Crystals of space group Pmm2: calculated formation energy and maximum atomic spin moment

For 9 crystals of space group Pmm2, the formation energy and maximum atomic spin moment were calculated in VASP at the LDA level and are listed below.

| crystal | formation energy (eV/atom) | max. spin moment of an atom (μB) |
|---|---|---|
| Hf2TiMoO8 | -3.296 | 1.5 |
| KTiSeS | -1.077 | 0.7 |
| RbTiSeS | -1.058 | 0.7 |
| NaTiSeS | -1.044 | 0.6 |
| Mn2CrGaN | -0.479 | 1.0 |
| MnBeSeS | -0.461 | 4.0 |
| Fe2CoNi5Pt4 | -0.084 | 2.8 |
| Fe3Co4Pd4Pt | 0.026 | 2.9 |
| La2ScCr | 0.582 | 2.9 |

Formation energy and maximum atomic spin moment tend to rise together here, with some exceptions. Against the tendency, NaTiSeS shows a higher formation energy than Hf2TiMoO8 (-1.044 eV/atom vs. -3.296 eV/atom), while its maximum atomic spin moment is smaller (0.6 μB vs. 1.5 μB). Along the series NaTiSeS -1.044 eV/atom, KTiSeS -1.077 eV/atom, RbTiSeS -1.058 eV/atom, one element moves down its group, but the formation energy neither rises nor falls all the way. For the 4 entries that contain titanium, the mean formation energy comes to -1.619 eV/atom. For the rest it is -0.083 eV/atom.